**Crystals that contain lithium: minimum direct gaps**

For 10 crystals that contain lithium, the minimum direct gaps were calculated with mBJ, using VASP, and the results are collected in the table. All calculations start from structures that were relaxed earlier with HSE06. No calculation enters the mean atomic mass, which follows from the composition given by each formula.

```
crystal           minimum direct gap (eV)  mean atomic mass (u)
LiAl2AgTe4 (I-4)                      2.6                 84.90
LiAl2AgSe4 (I-4)                      3.2                 60.58
LiAl2AgS4 (I-4)                       4.1                 37.13
Li8SnPbO8 (Amm2)                      3.5                 28.30
Li2MoO4 (spinel)                      4.8                 24.83
Li8ZrSnO8 (Amm2)                      5.2                 21.86
LiScO2 (R-3m)                         6.2                 20.97
Li8GeSnO8 (Amm2)                      5.3                 20.83
Li8TiSnO8 (Amm2)                      5.4                 19.45
Li8SiSnO8 (Amm2)                      5.4                 18.35
```

No crystal here exceeds LiScO2 in minimum direct gap, which reaches 6.2 eV, and none falls below LiAl2AgTe4, which comes to 2.6 eV. As a rule, where the mean atomic mass is higher, the minimum direct gap is smaller. Compare LiScO2 with Li8TiSnO8: although LiScO2 has the higher mean atomic mass, 20.97 u as opposed to 19.45 u, its minimum direct gap (6.2 eV) is larger than that of Li8TiSnO8 (5.4 eV). A mean minimum direct gap of 5.1 eV is found for the 7 crystals that contain oxygen, compared with 3.3 eV for all others. Moving one element down its group gives the series LiAl2AgS4 4.1 eV, LiAl2AgSe4 3.2 eV, LiAl2AgTe4 2.6 eV, and the minimum direct gap falls throughout.